## Computed elastic constant C44 and minimum optical phonon frequency: crystals of space group I-4

This page collects calculated elastic constant C44 and minimum optical phonon frequency for 10 crystals of space group I-4. The calculations were carried out in SevenNet at the SevenNet-l3i5 level. Mean atomic masses are taken from the formulas and are not results of the calculations.

| crystal | C44 (GPa) | mean atomic mass (u) | min. optical phonon at Γ (cm⁻¹) |
|---|---|---|---|
| Si4SnC5 | 176.35 | 29 | 199.1 |
| Si4GeC5 | 178.54 | 25 | 240.7 |
| ZrHfGe2O8 | 67.32 | 45 | 139.8 |
| Zn4SiGeO8 | 60.32 | 35 | 96.9 |
| Si4PbC5 | 152.34 | 38 | 162.1 |
| Na2AlBSe4 | 18.24 | 50 | 54.1 |
| ZrSi4C5 | 118.96 | 26 | 181.0 |
| W2SiGeO8 | 61.70 | 50 | 85.8 |
| AlTlCdTe4 | 14.57 | 122 | 42.6 |
| YNbSi2O8 | 53.85 | 30 | 157.4 |

A tendency can be seen for the minimum optical phonon frequency to be lower in crystals whose mean atomic mass is higher. This does not hold for every pair. Si4SnC5 has a higher mean atomic mass than ZrSi4C5 (29 u against 26 u), but a higher minimum optical phonon frequency (199.1 cm⁻¹ against 181.0 cm⁻¹). For Si4GeC5, a minimum optical phonon frequency of 240.7 cm⁻¹ is calculated, which is the highest in the table. The lowest minimum optical phonon frequency is that of AlTlCdTe4, 42.6 cm⁻¹. A steady fall in minimum optical phonon frequency is seen down the group: Si4GeC5 240.7 cm⁻¹, Si4SnC5 199.1 cm⁻¹, Si4PbC5 162.1 cm⁻¹.

Not all of these crystals are necessarily possible to make. Calculations of this kind cannot show this, and some of the crystals exist only on paper.